Sheets that contain oxygen: maximum atomic spin moment and layer spacing

Here are 15 sheets that contain oxygen with their maximum atomic spin moment and layer spacing. The values come from rev-vdW-DF2 calculations run in VASP 6.6.1.

| crystal | form | max. spin moment of an atom (μB) | layer spacing (Å) |
|---|---|---|---|
| NiSO | turned 180°, O over S | 0.6 | 4.2798 |
| CoO2 | turned 180°, O over O | 0.6 | 4.5690 |
| TiNiBr2O2 | 2 layers | 1.4 | 8.2174 |
| V2NiO6 | 2 layers | 1.5 | 7.1877 |
| NiSnCl2O2 | 2 layers | 1.5 | 7.7001 |
| NiH2O2 | 3 layers | 1.6 | 4.4869 |
| CoH2O2 | 2 layers | 2.6 | 4.6361 |
| NbFeSe2O2 | 2 layers | 2.6 | 5.7021 |
| CrAlCl2O2 | 2 layers | 2.8 | 7.7985 |
| Cr3AlCl4O4 | 2 layers | 2.8 | 7.7708 |
| CrClO | 2 layers | 2.8 | 7.7734 |
| VCrCl2O2 | 2 layers | 2.9 | 7.7800 |
| FeH2O2 | 3 layers | 3.6 | 4.6628 |
| MnOF | 2 layers | 3.7 | 5.7447 |
| MnH2O2 | 2 layers | 4.5 | 4.6335 |

Comparing the maximum atomic spin moment with the layer spacing across the table, there is no clear pattern. Taking the 5 crystals that contain chlorine as one group, their mean layer spacing is 7.7646 Å, while the other crystals average 5.4120 Å.